Calculated density and mean nearest-neighbour distance for crystals of two elements

This table reports the density and mean nearest-neighbour distance of 8 crystals of two elements, calculated with PBE using CP2K. The column of mean atomic masses is derived from the formulas rather than computed.

```
crystal   structure  mean atomic mass (u)  density (g/cm³)  mean nearest-neighbour distance (Å)
Lu3Ru2       P6_3/m                145.41           10.735                               2.7767
LaAg      CsCl type                123.39            7.201                               3.3310
ZrSe2        Pca2_1                 83.06            5.843                               2.6609
BiCl3     ReO3 type                 78.83            3.211                               2.7316
HfSi2          Immm                 78.22            8.073                               2.6912
InFe3    Cu3Au type                 70.59            8.392                               2.7032
PdS          P4_2/m                 69.24            6.419                               2.3589
MnO       rock salt                 35.47            5.218                               2.2432
```

There is a general tendency for the mean atomic mass to be higher where the mean nearest-neighbour distance is larger. One deviation concerns InFe3 and ZrSe2, where the mean nearest-neighbour distance is larger for InFe3 (2.7032 Å, compared with 2.6609 Å for ZrSe2) but the mean atomic mass of InFe3 (70.59 u) is lower than that of ZrSe2 (83.06 u).